# Net spin moment per atom and band gap computed for crystals that contain bromine

The table below lists the net spin moment per atom and band gap of 7 crystals that contain bromine, calculated with HSE06 in the unnamed plane-wave code. Structural relaxation had been carried out beforehand using PBEsol.

| crystal | structure | net moment per atom (μB) | band gap (eV) |
|---|---|---|---|
| CsVBr3 | P6_3/mmc | 0.600 | 3.037 |
| TiBr2 | fluorite | 0.667 | 2.959 |
| CsRbCuBr4 | I-4m2 | 0.143 | 1.986 |
| RbKCuBr4 | I-4m2 | 0.143 | 1.817 |
| CaTiAsBr | Pmm2 | 0.487 | 0.000 |
| PrBi2BrO4 | P4/mmm | 0.241 | 0.000 |
| CaMnAsBr | Pmm2 | 1.253 | 0.000 |

A comparison of the band gap with the net spin moment per atom reveals no clear trend for the crystals listed.